We calculated the shear modulus, Debye temperature and formation energy of 13 crystals of space group I4/mmm with PET-OMat-S. The runs were done in UPET 0.3.1. The table shows the results.

| crystal | shear modulus (GPa) | elastic Debye temperature (K) | formation energy (eV/atom) |
|---|---|---|---|
| SrMnBiAs | 20.95 | 193.14 | -0.481 |
| CsV2P2 | 21.13 | 259.74 | -0.526 |
| Sc2TiS4Cl2 | 21.81 | 344.24 | -1.540 |
| Ag5Au4 | 22.60 | 165.51 | -0.064 |
| CaMnBiAs | 23.07 | 216.52 | -0.439 |
| Mn4Pt5 | 52.21 | 255.65 | -0.308 |
| MgHf4ZnI2N6 | 57.16 | 339.17 | -1.164 |
| Fe4Co5NiRu2 | 65.10 | 390.47 | 0.072 |
| Fe2NiPd5 | 71.21 | 360.84 | -0.081 |
| AgW4 | 74.93 | 276.14 | 0.449 |
| TiAl4Co6Mo | 93.51 | 531.07 | -0.447 |
| Cr2Al | 99.71 | 586.58 | -0.128 |
| TaRe2 | 133.70 | 348.94 | -0.102 |

The shear modulus and the Debye temperature tend to rise together. A higher shear modulus mostly goes with a higher Debye temperature. The tendency does not hold for Mn4Pt5 and Sc2TiS4Cl2. The shear modulus of Mn4Pt5 is higher (52.21 GPa, against 21.81 GPa for Sc2TiS4Cl2). Its Debye temperature is lower (255.65 K, against 344.24 K).